## Effective electron mass and minimum direct gap of crystals that contain tin

The table below lists the effective electron mass and minimum direct gap of 13 crystals that contain tin, calculated with LAK in VASP. Before these calculations were made, the crystal structures had been relaxed with a different method, r2SCAN. Unlike the other columns, the mean atomic mass is not calculated but simply read off from the formula.

```
crystal     structure  mean atomic mass (u)  electron mass (mₑ)  minimum direct gap (eV)
Zn2SiSnO6      P2_1/c                 37.35               0.274                      3.2
TiCd2SnO6          R3                 48.74               0.371                      3.2
GeSnO4          P-6m2                 42.56               0.357                      3.1
SiGeSnS6           Cc                 45.75               0.667                      2.6
Ge5SnN8            Pm                 42.42               0.243                      2.4
Zn2SnO4          Pbam                 44.78               0.227                      2.3
SrAl2SnO6       I-42m                 35.63               0.394                      1.7
InSnPS6            R3                 50.76               0.229                      1.5
ZrSnPb2Se6         Cm                109.82               0.669                      1.4
SnAsPS6            R3                 46.33               0.339                      1.0
Sn4Se5S3           Cm                 80.49               0.364                      1.0
YVNi2Sn2          R3m                 82.44               0.794                      0.9
CsSnI3         P4/mbm                126.46               0.125                      0.7
```

Splitting the table into the 5 crystals that contain oxygen and those that do not, we find mean values of the minimum direct gap of 2.7 eV and 1.4 eV respectively. On the whole, crystals with a larger minimum direct gap tend to have a lower mean atomic mass, although the trend is not without exceptions. TiCd2SnO6 is one case that doesn't fit. Its minimum direct gap of 3.2 eV is larger than the 1.7 eV of SrAl2SnO6. Its mean atomic mass of 48.74 u is higher than the 35.63 u of SrAl2SnO6.